**Results for films that contain sulfur: band gap and ionisation energy**

Listed below are 8 films that contain sulfur with their band gap and ionisation energy, as obtained from WC calculations in GPAW 26.7.0. Prior to these calculations, all structures were relaxed with PBE.

```
crystal           crystal structure    film  band gap (eV)  ionisation energy (eV)
ZnS(10-10)                 wurtzite   6.7 Å            2.3                   6.126
Zn2SeS(11-20)                   R3m   5.9 Å            2.2                   5.915
Li3PSe2S2(100)              P-42_1m  15.4 Å            1.8                   5.914
BiS2(001)                      C2/m   4.4 Å            1.4                   5.418
SnPb2SeS2(11-20)               P3m1   4.3 Å            1.4                   4.549
PbS(110)                  rock salt   8.5 Å            1.3                   4.568
Pb2SeS(110)                  P4/mmm  12.2 Å            1.0                   4.551
KBiS2(11-20)                   R-3m   6.2 Å            0.9                   4.222
```

For most crystals in the table, a higher ionisation energy is accompanied by a larger band gap. Against this tendency, the band gap of PbS(110) (1.3 eV) is smaller than that of SnPb2SeS2(11-20) (1.4 eV), even though the ionisation energy of PbS(110) (4.568 eV) is higher than that of SnPb2SeS2(11-20) (4.549 eV). At the upper end of the range of band gap lies ZnS(10-10) with 2.3 eV. At the lower end lies KBiS2(11-20) with 0.9 eV.